## Calculated band gaps of crystals that contain gallium

Calculations with WC in SIESTA 5.4.2 gave the band gaps of 8 crystals that contain gallium, which are collected in this table. Before these calculations, all structures had been relaxed with PBEsol. The mean atomic mass in the table was not a result of the calculations but followed from the formula.

| crystal | band gap (eV) | mean atomic mass (u) |
|---|---|---|
| ScAl3Ga4O12 (P1) | 3.05 | 29.84 |
| GaAl3N4 (Cm) | 3.59 | 25.84 |
| GaPt2Sb (Pmn2_1) | 0.00 | 145.41 |
| GaMo3 (Pm-3n) | 0.00 | 89.39 |
| ScGaB2N4 (Amm2) | 1.92 | 24.04 |
| Ga2Ag2SeS3 (P1) | 0.00 | 66.29 |
| GaN (wurtzite) | 1.96 | 41.87 |
| AlGaPN (P3m1) | 0.00 | 35.42 |

- Splitting the table into the 3 crystals that contain aluminium and the rest gave mean band gaps of 2.21 eV and 0.78 eV.
- Crystals with a higher mean atomic mass mostly had a smaller band gap.
- The tendency did not hold for ScAl3Ga4O12 and ScGaB2N4. ScAl3Ga4O12 had a mean atomic mass of 29.84 u and a band gap of 3.05 eV, while ScGaB2N4 had 24.04 u and 1.92 eV, so the higher mean atomic mass came with the larger band gap.

Some of these crystals exist only on paper, and calculations of this kind could not show whether all of them can be made.